The following data cover 7 crystals that contain vanadium. Their net spin moment per atom and band gap on the k-point mesh were calculated with r2SCAN, using VASP 6.6.1. Each structure had first been relaxed with PBE+U. A gap below 0.1 eV counts as zero. The mean atomic mass is not a calculated result but follows from the formula.

| crystal | structure | mean atomic mass (u) | net moment per atom (μB) | gap on the k-point mesh (eV) |
|---|---|---|---|---|
| Sc3VSiO9 | P6_3 | 26 | 0.00 | 2.3 |
| MgVB2O6 | P-1 | 19 | 0.00 | 0.8 |
| Na6TiV2F18 | P-3m1 | 23 | 0.07 | 0.7 |
| BaSrV2O7 | Immm | 40 | 0.00 | 0.3 |
| VMnNiO4 | Cmcm | 33 | 0.57 | 0.2 |
| VMnAgF6 | C2 | 36 | 0.33 | 0.0 |
| VMn3P4O16 | Pm | 25 | 0.58 | 0.0 |

The mean net spin moment per atom is 0.49 μB for the 3 crystals that contain manganese and 0.02 μB for the remainder. The band gaps on the k-point mesh and net spin moments per atom broadly run in opposite directions: crystals with a larger band gap on the k-point mesh mostly show a smaller net spin moment per atom. One departure from the tendency involves Na6TiV2F18 and BaSrV2O7. Although Na6TiV2F18 has the larger band gap on the k-point mesh of the two, at 0.7 eV against 0.3 eV, its net spin moment per atom of 0.07 μB is larger than the 0.00 μB of BaSrV2O7.